Calculations with PBE in GPAW 26.7.0 gave the ionisation energy and mean nearest-neighbour distance shown below for 9 films with (010) faces.

\begin{tabular}{lrrrr}
\hline
crystal & crystal structure & film & ionisation energy (eV) & mean nearest-neighbour distance (Å) \\
\hline
ZnSiN2(010) & Pna2\_1 & 12.6 Å & 6.034 & 1.802 \\
Al3AsP2(010) & Imm2 & 17.8 Å & 5.473 & 2.385 \\
AlGaSe3(010) & Cc & 10.3 Å & 5.962 & 2.388 \\
TaTlS3(010) & Pnma & 5.3 Å & 6.244 & 2.392 \\
AlGaInAs3(010) & Imm2 & 10.4 Å & 4.966 & 2.513 \\
Ga3Sb2As(010) & Imm2 & 12.9 Å & 4.577 & 2.561 \\
ZrHfSe4(010) & P2\_1/m & 7.9 Å & 5.213 & 2.566 \\
Ba2Ge(010) & Pnma & 10.9 Å & 2.241 & 3.294 \\
Ba2Sn(010) & Pnma & 11.4 Å & 2.441 & 3.475 \\
\hline
\end{tabular}

Sorting by mean nearest-neighbour distance shows a tendency: a larger mean nearest-neighbour distance is usually paired with a lower ionisation energy. The tendency does not hold for TaTlS3(010) and Al3AsP2(010). Although TaTlS3(010) has the larger mean nearest-neighbour distance, 2.392 Å against 2.385 Å, its ionisation energy of 6.244 eV is higher than the 5.473 eV of Al3AsP2(010). Ba2Sn(010) has the largest mean nearest-neighbour distance in the table, 3.475 Å, and ZnSiN2(010) the smallest, 1.802 Å.